Using Quantum ESPRESSO with PBE+D3(BJ), I calculated the band gap, Debye temperature and elastic constant C44 of 9 crystals of three elements, and these are the values.

| crystal | structure | band gap (eV) | elastic Debye temperature (K) | C44 (GPa) |
|---|---|---|---|---|
| Li2MgO2 | P-3m1 | 5.29 | 933.1 | 102.8 |
| Al2PN | R3m | 0.00 | 616.9 | 51.5 |
| GaBP2 | R3m | 0.37 | 608.4 | 73.3 |
| Na2MgF4 | I4/mmm | 5.87 | 492.1 | 27.5 |
| Ga2AsP | P-4m2 | 1.07 | 375.7 | 60.4 |
| Ca2LiIn | Heusler | 0.00 | 290.0 | 32.8 |
| Ca2LiTl | Heusler | 0.00 | 241.4 | 31.9 |
| RbCdBr3 | cubic perovskite | 0.78 | 174.0 | 9.5 |
| Cs2HgSe | Heusler | 1.72 | 114.5 | 11.7 |

Broadly, the elastic constant C44 rises with the Debye temperature across the table, though not in every case. Compared with Ca2LiIn, Na2MgF4 has a higher Debye temperature (492.1 K against 290.0 K) and still an elastic constant C44 that is lower (27.5 GPa against 32.8 GPa). Of all entries, Li2MgO2 shows the highest elastic constant C44, at 102.8 GPa, while the lowest elastic constant C44 belongs to RbCdBr3, at 9.5 GPa.